The 14 crystals of space group I4/mmm in the following table were each treated with PBE in SIESTA 5.4.2, and the table shows the calculated net spin moment per atom, degree of spin polarisation near the Fermi level and density of states near the Fermi level. Each crystal structure was first relaxed with PBEsol, and the calculations were then performed on the relaxed structures.

```
crystal   net moment per atom (μB)  degree of spin polarisation (%)  DOS within 0.2 eV of the Fermi level (states/eV per atom)
MnAgGe                       1.052                                1                                                      0.381
MnGaNi2                      1.020                               10                                                      0.425
Co2W                         0.752                               38                                                      1.242
SrVSb2                       0.167                               20                                                      0.575
RbFe2As2                     0.346                               64                                                      0.782
Co4Rh                        1.431                               47                                                      1.252
Ni2Cu                        0.317                               72                                                      1.396
Fe2Pd                        1.941                               61                                                      0.803
Sr2RhO4                      0.124                               30                                                      0.489
LaMn2Ge2                     0.798                               30                                                      0.637
KFe2As2                      0.316                               67                                                      0.817
Fe3Ni2                       1.884                               78                                                      1.407
CoCu3                        0.361                               75                                                      1.177
Co                           1.693                               78                                                      1.233
```

Of the crystals in the table, Fe3Ni2 has the highest density of states near the Fermi level (1.407 states/eV per atom) and MnAgGe the lowest density of states near the Fermi level (0.381 states/eV per atom). On the whole, the degree of spin polarisation near the Fermi level is higher where the density of states near the Fermi level is higher. Co2W and RbFe2As2 go against this tendency. The density of states near the Fermi level is higher for Co2W (1.242 states/eV per atom) than for RbFe2As2 (0.782 states/eV per atom), whereas the degree of spin polarisation near the Fermi level of Co2W, 38 %, is lower than that of RbFe2As2, 64 %. Co2W and Co have nearly the same density of states near the Fermi level (1.242 states/eV per atom and 1.233 states/eV per atom), but clearly different values of degree of spin polarisation near the Fermi level: 38 % and 78 %.